# Table of mean nearest-neighbour distance and transverse speed of sound for crystals of two elements

The mean nearest-neighbour distance and transverse speed of sound of 13 crystals of two elements are collected here. Each value is the result of a calculation with PBEsol in VASP 6.6.1.

| crystal | structure | mean nearest-neighbour distance (Å) | transverse speed of sound (km/s) |
|---|---|---|---|
| NbP2 | C2/m | 2.447 | 4.48 |
| Cd6Mo | Fm-3m | 2.959 | 2.14 |
| SrSn | Cmcm | 3.179 | 2.11 |
| ZnNi3 | Cu3Au type | 2.491 | 2.83 |
| Ta3Fe | Fm-3m | 2.726 | 2.19 |
| YCd3 | Fm-3m | 3.055 | 1.81 |
| PdRh | P4/mmm | 2.701 | 2.88 |
| Ta3V | Fm-3m | 2.782 | 1.95 |
| SrO | zinc blende | 2.405 | 1.89 |
| MgHg | CsCl type | 2.977 | 1.25 |
| MoN | P6_3mc | 2.134 | 5.03 |
| CeO2 | fluorite | 2.337 | 3.33 |
| HfO2 | Pca2_1 | 2.054 | 3.33 |

MoN has the highest transverse speed of sound in the table, 5.03 km/s. The lowest transverse speed of sound belongs to MgHg, at 1.25 km/s. There is a broad trend in the table. A larger mean nearest-neighbour distance tends to go with a lower transverse speed of sound, though not in every case. Not every crystal fits. Ta3Fe has the larger mean nearest-neighbour distance (2.726 Å, against 2.405 Å for SrO) but the higher transverse speed of sound (2.19 km/s, against 1.89 km/s).